### A table of crystals of space group Pmc2_1 with their band gap, mean nearest-neighbour distance and density

The table lists 10 crystals of space group Pmc2_1 with their band gap, mean nearest-neighbour distance and density, calculated with r2SCAN in VASP 6.6.1. Unlike the other columns, the mean atomic mass comes directly from the formula, not from the calculations.

```
crystal   band gap (eV)  mean nearest-neighbour distance (Å)  mean atomic mass (u)  density (g/cm³)
TaPt2Si3           0.00                                 2.46                 109.2           11.875
VIrSi2             0.00                                 2.34                  74.8            9.280
PdIrGe2            0.00                                 2.47                 111.0           11.607
GaIr2Ge            0.00                                 2.51                 131.7           14.551
TaWSi2             0.00                                 2.51                 105.2           11.889
HfVO4              0.23                                 1.85                  48.9            4.554
Si3Ge              0.44                                 2.36                  39.2            3.150
HfSiC2             0.56                                 1.95                  57.6            7.556
ZnCd3Se4           1.23                                 2.55                  89.8            5.478
CdTiO3             2.74                                 2.00                  41.7            6.242
```

Crystals with a higher density mostly have a smaller band gap. The tendency does not hold for CdTiO3 and Si3Ge. Although CdTiO3 has the higher density, 6.242 g/cm³ compared with 3.150 g/cm³, its band gap of 2.74 eV is larger than the 0.44 eV of Si3Ge.